Calculated volume per atom and density of crystals of 5 elements

Calculations with GFN1-xTB in tblite provide the volume per atom and density of the 10 crystals of 5 elements gathered in the table below.

```
crystal,volume per atom (Å³),density (g/cm³)
AlGa2In3As3P3 (P31m),24.07,4.8
Sc2Al6Ga3InP12 (P1),21.73,3.0
Al2Ga2As2PN (Cm),19.41,4.2
AlGa2In3As3P3 (P31c),24.06,4.8
AlGa2In2As4P (Cm),23.72,5.1
Al2GaInAsP3 (Amm2),22.70,3.7
Al2Ga2SbAsP2 (P-4),23.05,4.1
AlGa3InAsP4 (Cm),22.82,4.0
AlGa3In2AsP5 (Cm),23.29,4.1
Al2Ga2SbAs2P (C2),23.48,4.4
```

Among these crystals the density is highest for AlGa2In2As4P, at 5.1 g/cm³, and lowest for Sc2Al6Ga3InP12, at 3.0 g/cm³. The density and the volume per atom tend to go together: where the density is higher, the volume per atom is mostly larger as well.

A departure from this tendency is seen for Al2Ga2As2PN and AlGa3InAsP4. Of the two, Al2Ga2As2PN has the higher density, 4.2 g/cm³ compared with 4.0 g/cm³, whereas its volume per atom, 19.41 Å³, is smaller than the 22.82 Å³ of AlGa3InAsP4. A crystal's density equals the average mass of its atoms divided by the volume each atom occupies. When these are given in u and Å³, the quotient times 1.6605 is the density in g/cm³.